The table lists the distance to the site's neighbours, maximum gap near the Fermi level and change in volume per atom of 15 antimony-doped crystals. The values were calculated with PBE in VASP.

| crystal | crystal structure | defect | mean distance to neighbours (Å) | max. gap near the Fermi level (eV) | change in volume (%) |
|---|---|---|---|---|---|
| ScTaPb2O6 | Amm2 | Sb-doped, cell of 30 atoms | 2.050 | 2.47 | -0.7 |
| Zn2GeSnO6 | R3 | Sb-doped, cell of 40 atoms | 2.033 | 0.83 | 3.3 |
| GeO2 | C2 | Sb-doped, cell of 24 atoms | 1.997 | 1.38 | 3.0 |
| AlGa2As3 | C222 | Sb-doped, cell of 24 atoms | 2.625 | 0.45 | 2.1 |
| HfSnSe2S2 | C2 | Sb-doped, cell of 30 atoms | 2.570 | 0.61 | 1.0 |
| SiGeO4 | P-42_1m | Sb-doped, cell of 24 atoms | 2.043 | 1.26 | 9.0 |
| SiO2 | P4_12_12 | Sb-doped, cell of 24 atoms | 1.991 | 3.25 | 5.7 |
| Ag4SeS | Amm2 | Sb-doped, cell of 24 atoms | 2.733 | 0.29 | 2.7 |
| ZnBeO2 | P3m1 | Sb-doped, cell of 48 atoms | 2.161 | 1.36 | 1.3 |
| CaSnF6 | R-3 | Sb-doped, cell of 32 atoms | 2.052 | 3.22 | 0.9 |
| MgCd2S3 | I-4m2 | Sb-doped, cell of 30 atoms | 2.777 | 1.00 | 2.4 |
| GaP | zinc blende | Sb-doped, cell of 32 atoms | 2.592 | 1.25 | 2.4 |
| KBiS2 | R-3m | Sb-doped, cell of 28 atoms | 3.201 | 1.00 | 2.5 |
| Zr3HfO8 | Pmm2 | Sb-doped, cell of 24 atoms | 2.114 | 1.88 | 1.9 |
| MgPb2SeS2 | Immm | Sb-doped, cell of 30 atoms | 2.836 | 0.36 | 1.5 |

Crystals with a larger maximum gap near the Fermi level mostly have a smaller distance to the site's neighbours. Sb-doped ZnBeO2 and Sb-doped Zn2GeSnO6 are an exception. Sb-doped ZnBeO2 has the larger maximum gap near the Fermi level (1.36 eV against 0.83 eV). Yet its distance to the site's neighbours is larger, at 2.161 Å against 2.033 Å.

Sb-doped SiGeO4 and Sb-doped GaP show how the distance to the site's neighbours can differ at a similar maximum gap near the Fermi level. The maximum gap near the Fermi level is 1.26 eV and 1.25 eV. The distance to the site's neighbours is 2.043 Å and 2.592 Å. The table holds 3 crystals that contain selenium. The mean maximum gap near the Fermi level is 0.42 eV for these and 1.61 eV for the rest.